Table of band gaps for crystals that contain sulfur

Calculated band gaps are given for 10 crystals that contain sulfur. The calculations used PBE0@PBE and were run in GPAW 26.7.0. Structures were taken from a prior relaxation with r2SCAN. Mean atomic masses in the table are derived from the formulae, not from the calculations.

```
crystal              mean atomic mass (u)  band gap (eV)
CaSO4 (Cmcm)                         22.7            8.9
CsGaS2 (C2/c)                        66.7            5.0
Mg3Zn3Cd2S8 (Cmm2)                   46.9            4.0
Ge3SnSe2S6 (P1)                      57.2            3.7
Zn5SeS4 (Imm2)                       53.4            3.6
Cs2Y2Hg2SeS5 (Amm2)                  90.3            3.5
MgCd2S3 (Imm2)                       57.6            3.4
CdZnS2 (P3m1)                        60.5            2.9
Zn4CdSe4S (Imm2)                     72.2            2.9
Cd4PbS5 (C2/m)                       81.7            1.9
```

In general, the band gap is smaller where the mean atomic mass is higher. The relation is a tendency, not a rule. CsGaS2 and Zn5SeS4 do not follow this tendency. CsGaS2 has the higher mean atomic mass (66.7 u against 53.4 u), but its band gap (5.0 eV) is larger than that of Zn5SeS4 (3.6 eV). CaSO4 has the largest band gap in this set (8.9 eV). The smallest value is that of Cd4PbS5 (1.9 eV). Splitting the table by whether the crystals contain cadmium gives mean band gaps of 3.0 eV for those 5 crystals and 4.9 eV for the others.